**Computed volume per atom, Fermi velocity and density for crystals of space group P2/m**

Here are 10 crystals of space group P2/m. We calculated their volume per atom, Fermi velocity and density with LDA, using SIESTA.

```
crystal  volume per atom (Å³)  mean Fermi velocity (×10⁵ m/s)  density (g/cm³)
Al2CuAu                 14.53                            9.05            8.983
Al2CuAg                 14.36                            8.86            6.517
W3Mo                    15.40                            7.56           17.458
Al2CuPt                 13.61                            7.55            9.535
NiIrRu2                 12.69                            3.96           14.819
FeNiPd2                 12.59                            3.00           10.798
FeCo2Pt                 11.67                            2.89           13.119
FeCo2Ni                 10.19                            2.63            9.465
CoNi2Pd                 11.18                            2.55           10.495
Fe2CoNi                 10.15                            2.26            9.379
```

Put the volume per atom next to the Fermi velocity. Mostly, when one goes up, so does the other. But look at W3Mo and Al2CuAu. W3Mo has the larger volume per atom, 15.40 Å³ against 14.53 Å³. Yet its Fermi velocity is lower: 7.56 ×10⁵ m/s against 9.05 ×10⁵ m/s. Which crystal has the largest volume per atom? That's W3Mo, at 15.40 Å³. The smallest belongs to Fe2CoNi, at 10.15 Å³.